Table of gap between filled and empty levels and defect formation energy for point defects in crystals that contain indium

The data set covers 8 point defects in crystals that contain indium. Their gap between filled and empty levels and defect formation energy are computed values, from LDA calculations run in GPAW 26.7.0.

| crystal | crystal structure | defect | gap between filled and empty levels (eV) | defect formation energy (eV) |
|---|---|---|---|---|
| AlGaInAs3 | Pmm2 | Ga-on-In antisite (site 2 of 2), cell of 24 atoms | 0.42 | -0.125 |
| AlGa2InS6 | R3 | In-on-Ga antisite (site 1 of 2), cell of 30 atoms | 1.05 | 0.203 |
| Al2InSb3 | P3m1 | Sb-on-In antisite, cell of 24 atoms | 0.04 | 1.501 |
| InP | zinc blende | P-on-In antisite, cell of 32 atoms | 0.36 | 1.857 |
| AlIn2Sb3 | P3m1 | Al vacancy, cell of 23 atoms | 0.00 | 2.163 |
| In4As3P | Pmm2 | In interstitial, cell of 33 atoms | 0.00 | 2.667 |
| AlIn6P7 | I-4m2 | P vacancy (site 3 of 4), cell of 27 atoms | 0.00 | 3.065 |
| Al2InP3 | I-4m2 | In interstitial, cell of 31 atoms | 0.00 | 4.061 |

As a rule, though not without exception, a higher defect formation energy is accompanied by a smaller gap between filled and empty levels in this set. One counter-example is the In-on-Ga antisite in AlGa2InS6, whose defect formation energy of 0.203 eV is higher than the -0.125 eV of the Ga-on-In antisite in AlGaInAs3. Even so, its gap between filled and empty levels is larger, at 1.05 eV compared with 0.42 eV. Defect energies are given for neutral defects, with atoms exchanged with the pure elements.